For 7 crystals of space group Imm2, the bulk modulus, mean nearest-neighbour distance and shear modulus listed here were obtained from calculations with LDA, carried out in the unnamed plane-wave code.

```
crystal      bulk modulus (GPa)  mean nearest-neighbour distance (Å)  shear modulus (GPa)
ZnHg2Te3                  49.62                                 2.66                 18.0
ZnCd2Te2Se                52.58                                 2.61                 18.1
Ta2AsP                   213.00                                 2.52                118.4
Ga2In3As2P3               72.09                                 2.45                 37.5
YSc2In2N5                199.07                                 2.25                119.3
TaNbN2                   367.77                                 2.20                249.5
Si2Ge3C                  104.08                                 2.07                 73.6
```

At the upper end of the range in mean nearest-neighbour distance stands ZnHg2Te3, with 2.66 Å. At the lower end stands Si2Ge3C, with 2.07 Å. The shear modulus generally decreases as the mean nearest-neighbour distance increases. Where the mean nearest-neighbour distance is larger, the shear modulus is for the most part lower. An exception is found in YSc2In2N5 and Si2Ge3C. The mean nearest-neighbour distance of YSc2In2N5 is larger (2.25 Å against 2.07 Å), but its shear modulus, at 119.3 GPa, is higher than that of Si2Ge3C, at 73.6 GPa.